Computed values for point defects in crystals that contain platinum: change in volume per atom and distance to the site's neighbours

For 14 point defects in crystals that contain platinum, the change in volume per atom and distance to the site's neighbours were calculated with MACE-MPA-0, using MACE, and are collected in the table below.

| crystal | crystal structure | defect | change in volume (%) | mean distance to neighbours (Å) |
|---|---|---|---|---|
| Pd2Pt | P-3m1 | Cu-doped, cell of 27 atoms | -0.9 | 2.76 |
| Co3Cu3Pt2 | P4mm | 25% Ir | -0.6 | 2.62 |
| Pt | hcp | Ru-doped, cell of 36 atoms | -0.5 | 2.79 |
| Pd4Pt2Si2Ge | Amm2 | Zn-doped, cell of 36 atoms | -0.4 | 2.58 |
| Ni3PtSi4 | P4mm | 16.7% Co | -0.2 | 2.51 |
| VPt3 | Cu3Au type | Fe-doped, cell of 32 atoms | -0.2 | 2.78 |
| PtIrSiGe | Pm | 12.5% Zn, −1.5% biaxial strain in the (001) plane | 0.2 | 2.70 |
| ZnCdPt2 | P4/mmm | Sn-doped, cell of 32 atoms | 0.2 | 2.92 |
| Ni3Pt2Ru | C2/m | 8.33% Cu | 0.3 | 2.67 |
| PtWMo2 | Amm2 | Ta-doped, cell of 32 atoms | 0.3 | 2.85 |
| Fe6PdPt | P4/mmm | 4.17% Ru | 0.5 | 2.66 |
| BaPt | NiAs type | 6.25% Al | 0.9 | 2.48 |
| Ni5Pt3Si2Ge2 | P3m1 | 11.1% Zn | 1.3 | 2.73 |
| FeCo3Ni3Pt | Pmm2 | 16.7% Ir | 2.3 | 2.59 |

The change in volume per atom ranges from -0.9 % for Cu-doped Pd2Pt to 2.3 % for FeCo3Ni3Pt with 16.7% Ir. The distance to the site's neighbours does not rise or fall with the change in volume per atom in any consistent manner here. Among the crystals, 4 contain nickel. Their mean change in volume per atom is 0.9 %, while the other crystals have a mean of -0.1 %.